For 7 crystals that contain boron, effective electron mass and band gap were calculated with PBEsol using GPAW 26.7.0 and are tabulated below. Geometries come from a prior relaxation with PBE.

| crystal | structure | electron mass (mₑ) | band gap (eV) |
|---|---|---|---|
| B4SbP3 | P-43m | 0.3 | 0.80 |
| Ga4B3P7 | Cm | 0.3 | 0.65 |
| InB2P3 | R3 | 0.4 | 0.42 |
| Pb2B2O5 | P-1 | 0.7 | 2.58 |
| ZrHgB2O6 | R-3 | 0.8 | 2.31 |
| Hg2B2O5 | P-1 | 1.2 | 2.52 |
| LaB3O6 | C2 | 1.6 | 4.78 |

The band gap is largest for LaB3O6 (4.78 eV) and smallest for InB2P3 (0.42 eV). Crystals with a larger effective electron mass mostly have a larger band gap. Compared with B4SbP3, InB2P3 has the larger effective electron mass (0.4 mₑ against 0.3 mₑ), yet its band gap of 0.42 eV is smaller than the 0.80 eV of B4SbP3. The 4 crystals that contain oxygen have a mean band gap of 3.05 eV, the others one of 0.62 eV.